The table below covers 7 crystals of space group Cm that contain phosphorus and gives the minimum optical phonon frequency, bulk modulus, shear modulus and density of each. PET-MAD-S 1.6 calculations in UPET 0.3.1 supply every value.

```
crystal	min. optical phonon at Γ (cm⁻¹)	bulk modulus (GPa)	shear modulus (GPa)	density (g/cm³)
Al8As5P3	61.9	72	42.29	3.2
In7AsP6	50.3	63	28.94	4.8
Au4Pb2SbP3	17.8	66	19.27	10.0
Al7AsP6	91.9	78	46.63	2.6
Al4SbAsP2	69.9	67	38.11	3.3
GaB3P4	131.4	139	111.47	3.5
Ga7AsP6	73.3	76	48.01	4.3
```

A higher shear modulus generally goes with a higher bulk modulus in this table. In7AsP6 breaks the pattern relative to Au4Pb2SbP3. Its shear modulus is higher (28.94 GPa against 19.27 GPa), while its bulk modulus is lower (63 GPa against 66 GPa). The series Al7AsP6 46.63 GPa, Ga7AsP6 48.01 GPa, In7AsP6 28.94 GPa, in which one element descends its group, shows no consistent rise or fall in the shear modulus. At 111.47 GPa, the shear modulus of GaB3P4 is the highest in the table. Au4Pb2SbP3 sits at the other end with 19.27 GPa.